Listed below are 6 sheets that contain lead. For each, the electron affinity and minimum direct gap were calculated with HSE06, using VASP. The structures used here come from an earlier relaxation with rev-vdW-DF2.

```
crystal           form  electron affinity (eV)  minimum direct gap (eV)
PbSb2Te4  single layer                     4.2                     1.32
PbSnS2        2 layers                     2.5                     1.91
GePbPBr       2 layers                     4.5                     1.49
PbBi2Te4      2 layers                     4.3                     0.95
Pb2TeSe   single layer                     3.3                     1.38
PbBi2Se4      2 layers                     5.0                     0.94
```

The electron affinity ranges from 2.5 eV for PbSnS2 to 5.0 eV for PbBi2Se4. The minimum direct gap mostly falls as the electron affinity rises. Crystals with a larger electron affinity usually show a smaller minimum direct gap. Against the trend, the minimum direct gap of GePbPBr is larger than that of PbSb2Te4, at 1.49 eV against 1.32 eV. This holds although the electron affinity of GePbPBr is larger, at 4.5 eV against 4.2 eV.